Worked example: maximum atomic spin moment and maximum gap near the Fermi level of point defects in crystals that contain silicon

Below you will find 12 point defects in crystals that contain silicon, together with their maximum atomic spin moment and maximum gap near the Fermi level. These numbers were calculated using SIESTA and RPBE. These calculations start from crystal structures that had been relaxed with another method, namely PBEsol.

```
crystal     crystal structure                             defect  max. spin moment of an atom (μB)  max. gap near the Fermi level (eV)
Si3Ge3N8                  P-6       Ge vacancy, cell of 27 atoms                             0.847                                 2.6
TiSiGeSnO8               Imm2          N-doped, cell of 36 atoms                             0.839                                 1.2
TiSi2O6                  C222         Ta-doped, cell of 36 atoms                             0.822                                 3.3
Si3N4                   I-43d          C-doped, cell of 28 atoms                             0.634                                 2.4
Ca3SiO5                   R3m          N-doped, cell of 27 atoms                             0.633                                 3.8
HfSiO4                   Cmmm       Si vacancy, cell of 23 atoms                             0.555                                 2.6
MgSiN2                    R3m                            7.14% C                             0.480                                 0.6
Si2GeN4                P2_1/m          O-doped, cell of 28 atoms                             0.409                                 1.9
La2SiO5                P2_1/c         Sb-doped, cell of 32 atoms                             0.329                                 2.2
SiO2                   P3_221  Cu interstitial, cell of 28 atoms                             0.292                                 1.8
ZrHfSi2O8               I-4m2         Bi-doped, cell of 36 atoms                             0.288                                 2.7
Si4GeSnN8                  P1         Ga-doped, cell of 28 atoms                             0.171                                 2.6
```

Of the crystals in the table, the Ge vacancy in Si3Ge3N8 has the largest maximum atomic spin moment, at 0.847 μB, and Ga-doped Si4GeSnN8 has the smallest, at 0.171 μB. Knowing the maximum atomic spin moment of a crystal in this table tells us little about its maximum gap near the Fermi level. Compare C-doped Si3N4 with N-doped Ca3SiO5. Their maximum atomic spin moment is almost identical, at 0.634 μB and 0.633 μB, yet the maximum gap near the Fermi level is 2.4 eV for C-doped Si3N4 and 3.8 eV for N-doped Ca3SiO5.